### Calculated formation energy, density and volume per atom of crystals that contain vanadium

This section collects formation energy, density and volume per atom for 7 crystals that contain vanadium. The values are results of PBE calculations carried out with VASP 6.6.1. The mean atomic mass requires no calculation of the crystal. It is obtained from the formula alone.

| crystal | structure | formation energy (eV/atom) | density (g/cm³) | volume per atom (Å³) | mean atomic mass (u) |
|---|---|---|---|---|---|
| Sc3V3Tl2C2 | P-4m2 | -0.28 | 7.39 | 16.18 | 72.0 |
| VNiPd | Imm2 | -0.23 | 9.18 | 13.03 | 72.0 |
| VAg3O4 | C2/c | -1.14 | 5.95 | 15.30 | 54.8 |
| V4AgBiO12 | P-1 | -2.04 | 4.20 | 15.67 | 39.6 |
| NbV2MoO8 | Cmmm | -2.32 | 5.33 | 10.87 | 34.9 |
| VC | P6_3/mmc | -0.40 | 4.94 | 10.58 | 31.5 |
| Mg2VInO6 | Cc | -2.23 | 4.18 | 12.34 | 31.0 |

The volume per atom ranges from 10.58 Å³ for VC to 16.18 Å³ for Sc3V3Tl2C2. When the crystals are compared pairwise, the one with the higher mean atomic mass mostly has the larger volume per atom too. An exception is found in VNiPd and V4AgBiO12. The mean atomic mass is 72.0 u for VNiPd and 39.6 u for V4AgBiO12, so VNiPd has the higher mean atomic mass, while its volume per atom, 13.03 Å³, is smaller than that of V4AgBiO12, 15.67 Å³.